# Young's modulus and band gap of crystals of space group I-42m

Using CP2K 2026.2, I obtained the Young's modulus and band gap of 14 crystals of space group I-42m at the LDA level. These calculated values are listed in the table.

| crystal | Young's modulus (GPa) | band gap (eV) |
|---|---|---|
| Al4AsP3 | 120.56 | 1.3 |
| ZnAl2SiAs4 | 111.97 | 1.3 |
| Ag2HgSiTe4 | 42.56 | 0.0 |
| GaCd2AgSe4 | 50.02 | 0.2 |
| GaCd2AgS4 | 55.84 | 0.8 |
| Ag2HgSnSe4 | 40.51 | 0.0 |
| Cs2HgSnTe4 | 24.76 | 0.5 |
| Hg4TeS3 | 40.49 | 0.0 |
| Ga4AsP3 | 133.32 | 1.3 |
| Al2CuAgTe4 | 59.32 | 0.6 |
| ZnGa2SiAs4 | 116.26 | 0.8 |
| In4AsP3 | 84.23 | 0.3 |
| Zn2GaAgS4 | 81.75 | 1.4 |
| Zn4TeSe2S | 82.04 | 1.3 |

At 133.32 GPa, the Young's modulus of Ga4AsP3 is the highest in the table. The lowest Young's modulus, 24.76 GPa, belongs to Cs2HgSnTe4. On the whole, the Young's modulus rises with the band gap: where the band gap is larger, the Young's modulus is mostly higher too.

The trend breaks down for Zn2GaAgS4 relative to ZnGa2SiAs4. Its band gap is larger, at 1.4 eV against 0.8 eV, but its Young's modulus is lower, at 81.75 GPa against 116.26 GPa. The series Al4AsP3 120.56 GPa, Ga4AsP3 133.32 GPa, In4AsP3 84.23 GPa differs only in one element, taken down a group, but the Young's modulus shows no steady trend along it.